# Films with (11-20) faces: computed mean nearest-neighbour distance, band gap, electron affinity and surface energy

The following mean nearest-neighbour distance, band gap, electron affinity and surface energy of 16 films with (11-20) faces were calculated with VASP at the PBEsol level.

| crystal | crystal structure | film | mean nearest-neighbour distance (Å) | band gap (eV) | electron affinity (eV) | surface energy (J/m²) |
|---|---|---|---|---|---|---|
| LiNbO3(11-20) | R3c | 5.1 Å | 1.853 | 3.565 | 2.80 | 0.95 |
| LaMg2TaO6(11-20) | R-3 | 8.4 Å | 2.008 | 3.323 | 2.25 | 0.99 |
| MgScGaO4(11-20) | R3m | 6.6 Å | 1.924 | 3.238 | 2.68 | 1.22 |
| Zn2BeSeS2(11-20) | P3m1 | 3.7 Å | 2.153 | 3.224 | 3.02 | 0.33 |
| MgZn2S3(11-20) | P3m1 | 3.9 Å | 2.251 | 2.914 | 3.26 | 0.43 |
| MgTe(11-20) | wurtzite | 6.8 Å | 2.739 | 2.672 | 3.13 | 0.36 |
| MgZn2SeS2(11-20) | P3m1 | 7.8 Å | 2.315 | 2.483 | 3.56 | 0.49 |
| Al2AsP(11-20) | R3m | 3.9 Å | 2.329 | 2.021 | 3.82 | 0.72 |
| CdPbSeS(11-20) | R3m | 4.0 Å | 2.577 | 1.700 | 3.45 | 0.18 |
| Mg3ZnS4(11-20) | R-3m | 7.3 Å | 2.388 | 1.672 | 3.62 | 0.83 |
| Cd2PI(11-20) | R3m | 6.5 Å | 2.545 | 1.607 | 3.83 | 0.28 |
| Ca2IN(11-20) | R-3m | 7.5 Å | 2.506 | 1.390 | 2.10 | 0.61 |
| AlGaSbP(11-20) | P3m1 | 12.3 Å | 2.426 | 0.666 | 4.07 | 0.43 |
| MgSiAs2(11-20) | P3m1 | 10.1 Å | 2.364 | 0.414 | 4.31 | 0.31 |
| AlIn4As5(11-20) | R3m | 6.4 Å | 2.575 | 0.375 | 4.65 | 0.61 |
| Al2InBP4(11-20) | P3m1 | 5.6 Å | 2.214 | 0.218 | 4.81 | 0.62 |

The band gap ranges from 0.218 eV for Al2InBP4(11-20) to 3.565 eV for LiNbO3(11-20). As a rule, though not strictly, the electron affinity falls as the band gap rises in this table. MgZn2S3(11-20) and Ca2IN(11-20) go against this tendency: MgZn2S3(11-20) has the larger band gap (2.914 eV against 1.390 eV), yet its electron affinity is larger (3.26 eV against 2.10 eV). For the 3 crystals that contain oxygen, the mean band gap comes to 3.375 eV, while the other crystals give 1.643 eV.